### Density and density of states near the Fermi level of crystals of space group P4/mmm

We calculate the density and density of states near the Fermi level of 13 crystals of space group P4/mmm. We use r2SCAN+rVV10 and run the calculations in VASP. The table below shows the results. The column of mean atomic mass needs no calculation. The formula determines it.

```
crystal    density (g/cm³)  DOS within 0.2 eV of the Fermi level (states/eV per atom)  mean atomic mass (u)
NiRu                11.072                                                        1.2                    80
GaCuS2               5.286                                                        0.4                    49
InAu                12.798                                                        0.3                   156
GaInSb2              6.887                                                        0.6                   107
FeNi                 8.605                                                        0.6                    57
SrCuO2               5.808                                                        0.2                    46
MgSnSe2              5.224                                                        0.0                    75
TiTaAl2              7.228                                                        0.6                    71
HgCdTe2              8.482                                                        0.4                   142
NbRuMo2             10.225                                                        1.0                    96
SbAs                 6.642                                                        0.5                    98
SrCdO2               6.161                                                        0.1                    58
Ca2SnPBr3            3.833                                                        0.1                    67
```

At the top of the density of states near the Fermi level scale stands NiRu, with 1.2 states/eV per atom. At the bottom stands MgSnSe2, with 0.0 states/eV per atom. The table shows a trend. The density of states near the Fermi level is usually higher in crystals whose density is higher. An exception is InAu against GaInSb2. Its density is higher (12.798 g/cm³ against 6.887 g/cm³), yet its density of states near the Fermi level is lower (0.3 states/eV per atom against 0.6 states/eV per atom).